Crystals of space group R3 that contain nitrogen: band gap and formation energy

The values in this table are band gap and formation energy for 17 crystals of space group R3 that contain nitrogen, calculated in VASP at the PBEsol level.

| crystal | band gap (eV) | formation energy (eV/atom) |
|---|---|---|
| Hf3Si3N8 | 2.7 | -1.3025 |
| Zr3Si3N8 | 2.4 | -1.2461 |
| Y2GaN3 | 1.6 | -1.2019 |
| TaNb5N6 | 0.0 | -0.9257 |
| AlGa2N3 | 2.6 | -0.9196 |
| Ta5NbN6 | 0.0 | -0.9125 |
| CsCdN3O6 | 2.3 | -0.7638 |
| CrAlMo4N6 | 0.0 | -0.6571 |
| CrW3Mo2N6 | 0.0 | -0.5292 |
| Ga5InN6 | 1.4 | -0.5030 |
| AlIn2N3 | 0.6 | -0.4636 |
| AlGa7As6N2 | 0.0 | -0.2069 |
| InBN2 | 0.0 | -0.1924 |
| GaIn5N6 | 0.0 | -0.1101 |
| Ga3SbN2 | 0.0 | -0.0476 |
| Ge4P7N | 0.0 | 0.0946 |
| AlAs2N3 | 0.0 | 0.1375 |

Of all the entries, AlAs2N3 comes out with the highest formation energy (0.1375 eV/atom) and Hf3Si3N8 with the lowest (-1.3025 eV/atom). On the whole, the band gap goes down as the formation energy goes up: where the formation energy is higher, the band gap is usually smaller. Ga5InN6 and TaNb5N6 are a case where the trend breaks. Although Ga5InN6 has the higher formation energy, at -0.5030 eV/atom versus -0.9257 eV/atom, its band gap is larger, at 1.4 eV versus 0.0 eV. Ta5NbN6 and AlIn2N3 break the pattern as well. Although AlIn2N3 has the higher formation energy (-0.4636 eV/atom, compared with -0.9125 eV/atom for Ta5NbN6), its band gap of 0.6 eV is larger than the 0.0 eV of Ta5NbN6. Compare AlGa2N3 with Ta5NbN6: the formation energy is -0.9196 eV/atom versus -0.9125 eV/atom, nearly equal, but the band gap is 2.6 eV versus 0.0 eV.